Calculated density, bulk modulus, Young's modulus and lattice parameter c for crystals of space group C222_1

Below you'll find density, bulk modulus, Young's modulus and lattice parameter c of 8 crystals of space group C222_1, as calculated with r2SCAN in the unnamed code.

| crystal | density (g/cm³) | bulk modulus (GPa) | Young's modulus (GPa) | c (Å) |
|---|---|---|---|---|
| SiO2 | 2.2 | 20 | 57.15 | 8.21 |
| AlGaInAs3 | 4.9 | 68 | 98.13 | 5.81 |
| SiCO4 | 2.9 | 62 | 153.15 | 6.18 |
| AlGa2Sb3 | 5.1 | 54 | 84.12 | 6.15 |
| AlIn2Sb3 | 5.2 | 47 | 65.13 | 6.42 |
| Ga2CuPSeS | 4.7 | 80 | 105.18 | 5.42 |
| NaLiAl2O4 | 2.7 | 90 | 118.11 | 6.67 |
| AlB2Sb3 | 5.3 | 81 | 141.79 | 5.57 |

The highest Young's modulus in the table belongs to SiCO4 at 153.15 GPa, and the lowest to SiO2 at 57.15 GPa. Mostly, the crystals with a higher bulk modulus also show a higher Young's modulus. An exception shows up with Ga2CuPSeS, whose bulk modulus of 80 GPa is higher than that of SiCO4 (62 GPa). Its Young's modulus, 105.18 GPa, is nonetheless lower than the 153.15 GPa of SiCO4.